Results for crystals that contain nickel: density of states near the Fermi level and volume per atom

The table lists density of states near the Fermi level and volume per atom for 10 crystals that contain nickel, calculated with PBEsol in VASP 6.6.1. Unlike the other columns, the mean atomic mass needs no calculation: the formula fixes it.

```json
[
  {"crystal": "NiAu", "structure": "CsCl type", "mean atomic mass (u)": 127.8, "DOS within 0.2 eV of the Fermi level (states/eV per atom)": 1.29, "volume per atom (Å³)": 13.62},
  {"crystal": "La2ZnNiSb4", "structure": "P-4m2", "mean atomic mass (u)": 111.1, "DOS within 0.2 eV of the Fermi level (states/eV per atom)": 0.33, "volume per atom (Å³)": 24.07},
  {"crystal": "NiAg2Sn", "structure": "Pmmn", "mean atomic mass (u)": 98.3, "DOS within 0.2 eV of the Fermi level (states/eV per atom)": 0.41, "volume per atom (Å³)": 16.13},
  {"crystal": "NiAg2Sn", "structure": "Heusler", "mean atomic mass (u)": 98.3, "DOS within 0.2 eV of the Fermi level (states/eV per atom)": 0.50, "volume per atom (Å³)": 16.31},
  {"crystal": "Ni3Au", "structure": "Imm2", "mean atomic mass (u)": 93.3, "DOS within 0.2 eV of the Fermi level (states/eV per atom)": 1.65, "volume per atom (Å³)": 12.18},
  {"crystal": "Zn3GaNi3Bi", "structure": "Amm2", "mean atomic mass (u)": 81.4, "DOS within 0.2 eV of the Fermi level (states/eV per atom)": 0.48, "volume per atom (Å³)": 14.48},
  {"crystal": "ZrNi", "structure": "Pnma", "mean atomic mass (u)": 75.0, "DOS within 0.2 eV of the Fermi level (states/eV per atom)": 0.74, "volume per atom (Å³)": 16.16},
  {"crystal": "NiHgO2", "structure": "R-3m", "mean atomic mass (u)": 72.8, "DOS within 0.2 eV of the Fermi level (states/eV per atom)": 0.50, "volume per atom (Å³)": 12.26},
  {"crystal": "FeCo2Ni", "structure": "C2/m", "mean atomic mass (u)": 58.1, "DOS within 0.2 eV of the Fermi level (states/eV per atom)": 1.09, "volume per atom (Å³)": 10.69},
  {"crystal": "Mg4Ni3", "structure": "C2/m", "mean atomic mass (u)": 39.0, "DOS within 0.2 eV of the Fermi level (states/eV per atom)": 0.62, "volume per atom (Å³)": 15.85}
]
```

- The volume per atom ranges from 10.69 Å³ for FeCo2Ni to 24.07 Å³ for La2ZnNiSb4.
- Where the volume per atom is larger, the density of states near the Fermi level is lower in most cases.
- ZrNi and Zn3GaNi3Bi run against this: ZrNi has the larger volume per atom (16.16 Å³ against 14.48 Å³), yet its density of states near the Fermi level is higher, 0.74 states/eV per atom against 0.48 states/eV per atom.
- NiAg2Sn (Pmmn) and NiAg2Sn (Heusler) give one more exception. Although the volume per atom of NiAg2Sn (Heusler) is larger (16.31 Å³ compared with 16.13 Å³), the density of states near the Fermi level of NiAg2Sn (Heusler) is higher: 0.50 states/eV per atom compared with 0.41 states/eV per atom for NiAg2Sn (Pmmn).
- Ni3Au (volume per atom 12.18 Å³, density of states near the Fermi level 1.65 states/eV per atom) and NiHgO2 (volume per atom 12.26 Å³, density of states near the Fermi level 0.50 states/eV per atom) match in volume per atom but not in density of states near the Fermi level.